## Films with (11-20) faces that contain oxygen: band gap, electron affinity and ionisation energy

Each row of the table belongs to one of 15 films with (11-20) faces that contain oxygen and gives band gap, electron affinity and ionisation energy, calculated with PBE in CP2K. The crystal structures were relaxed beforehand with another method, PBEsol.

| crystal | crystal structure | film | band gap (eV) | electron affinity (eV) | ionisation energy (eV) |
|---|---|---|---|---|---|
| SrCa3O4(11-20) | R-3m | 6.9 Å | 2.32 | 1.2 | 3.486 |
| SrCaO2(11-20) | P-6m2 | 8.5 Å | 1.05 | 1.2 | 2.286 |
| NaYSO(11-20) | P3m1 | 8.5 Å | 2.80 | 2.0 | 4.802 |
| LiAlO2(11-20) | R-3m | 7.0 Å | 3.28 | 2.4 | 5.731 |
| La2MgTiO6(11-20) | R-3 | 8.4 Å | 3.15 | 2.8 | 5.904 |
| LiGaO2(11-20) | R-3m | 8.7 Å | 2.64 | 3.3 | 5.976 |
| MgZnO2(11-20) | R3m | 4.9 Å | 2.10 | 3.4 | 5.471 |
| Li2TaNbO6(11-20) | R-3 | 10.3 Å | 3.16 | 4.0 | 7.141 |
| HfCdO3(11-20) | R3c | 8.3 Å | 2.27 | 4.0 | 6.267 |
| NbCuO3(11-20) | R-3c | 5.1 Å | 1.67 | 4.1 | 5.818 |
| MgGaInO4(11-20) | R3m | 6.7 Å | 1.85 | 4.3 | 6.158 |
| ZnCdO2(11-20) | R3m | 5.0 Å | 1.11 | 4.6 | 5.666 |
| GaInO3(11-20) | R3c | 5.3 Å | 1.40 | 5.4 | 6.823 |
| CdAs2O6(11-20) | P-31m | 7.3 Å | 1.55 | 6.1 | 7.610 |
| WO3(11-20) | P6/mmm | 12.3 Å | 0.66 | 6.3 | 6.967 |

With 7.610 eV, CdAs2O6(11-20) has the highest ionisation energy in the table, while SrCaO2(11-20) has the lowest, 2.286 eV. Crystals with a higher ionisation energy mostly have a larger electron affinity as well, though not without exceptions. LiGaO2(11-20) runs against this: its ionisation energy is higher than that of ZnCdO2(11-20) (5.976 eV against 5.666 eV), yet its electron affinity, 3.3 eV, is smaller than the 4.6 eV of ZnCdO2(11-20). LiAlO2(11-20) and ZnCdO2(11-20) have nearly the same ionisation energy, 5.731 eV and 5.666 eV, yet clearly different values of electron affinity: 2.4 eV and 4.6 eV.